For 9 crystals of space group Fm-3m that contain phosphorus I calculated the lattice parameter a and formation energy with PBE, using VASP. The results are in the table.

```
crystal     a (Å)  formation energy (eV/atom)
Sm6Ni16P7  11.742                       -0.64
Ga8P7N     10.136                        0.08
In2Fe21P6  11.246                       -0.22
Mn6Ni16P7  10.963                       -0.42
In2Ni21P6  11.090                       -0.41
La3Ni20P6  11.451                       -0.50
Mn3Pd20P6  12.072                       -0.44
V2Fe21P6   11.025                       -0.31
Mn3Co20P6  10.974                       -0.29
```

The formation energy ranged from -0.64 eV/atom for Sm6Ni16P7 up to 0.08 eV/atom for Ga8P7N. Crystals with a larger lattice parameter a mostly had a lower formation energy. In2Fe21P6 and Mn6Ni16P7 did not fit this. The lattice parameter a of In2Fe21P6 was larger (11.246 Å against 10.963 Å), but its formation energy was higher, -0.22 eV/atom against -0.42 eV/atom.